Distance to the site's neighbours, change in volume per atom, substitution energy and density of states near the Fermi level for a set of point defects in crystals that contain tungsten

Below are the distance to the site's neighbours, change in volume per atom, substitution energy and density of states near the Fermi level of 12 point defects in crystals that contain tungsten, all calculated in VASP at the PBE+D3(BJ) level.

```
crystal     crystal structure                      defect  mean distance to neighbours (Å)  change in volume (%)  substitution energy (eV)  DOS within 0.4 eV of the Fermi level (states/eV per atom)
ReW2MoS8                 Pmm2  Ta-doped, cell of 24 atoms                           2.4366                   0.9                     -2.18                                                       0.13
WSnSe2S2                 P3m1  Mo-doped, cell of 24 atoms                           2.5237                  -0.1                     -0.33                                                       0.23
NbWMo2S8                 Pmm2  Se-doped, cell of 24 atoms                           2.5482                   1.0                      0.58                                                       0.23
W3MoTe5Se3                 Pm  As-doped, cell of 24 atoms                           2.5997                  -1.2                      0.96                                                       0.32
TaW2MoS8                P-6m2   N-doped, cell of 36 atoms                           2.0235                  -0.4                      1.36                                                       0.19
VWSe2S2                 P-6m2  Bi-doped, cell of 24 atoms                           2.8885                   1.3                      1.44                                                       0.38
NbWTeS3                  P3m1  Ga-doped, cell of 24 atoms                           2.2867                   2.6                      2.10                                                       0.27
NbWSe4                  P-6m2  Ga-doped, cell of 24 atoms                           2.6109                   2.3                      3.31                                                       0.64
TaWSe4                  P-6m2  In-doped, cell of 24 atoms                           2.7001                   3.6                      3.65                                                       0.62
TaWSe2S2                P-6m2  In-doped, cell of 24 atoms                           2.5929                   2.4                      3.96                                                       0.28
NbWS4                     R3m  Sb-doped, cell of 24 atoms                           2.5908                   3.4                      4.79                                                       0.24
VW2MoS8                  Pmm2  Sb-doped, cell of 24 atoms                           2.5444                   4.0                      5.34                                                       0.37
```

At the extremes of density of states near the Fermi level stand Ga-doped NbWSe4 with 0.64 states/eV per atom and Ta-doped ReW2MoS8 with 0.13 states/eV per atom. In most pairs of crystals, the one with the larger distance to the site's neighbours also has the higher density of states near the Fermi level.

The trend fails for Se-doped NbWMo2S8 against Ga-doped NbWTeS3. With the larger distance to the site's neighbours (2.5482 Å against 2.2867 Å), Se-doped NbWMo2S8 has the lower density of states near the Fermi level (0.23 states/eV per atom against 0.27 states/eV per atom). As-doped W3MoTe5Se3 and Ga-doped NbWSe4 have nearly the same distance to the site's neighbours (2.5997 Å, 2.6109 Å) but clearly different densities of states near the Fermi level (0.32 states/eV per atom, 0.64 states/eV per atom). The 9 crystals that contain sulfur average 0.26 states/eV per atom in density of states near the Fermi level, the others 0.53 states/eV per atom.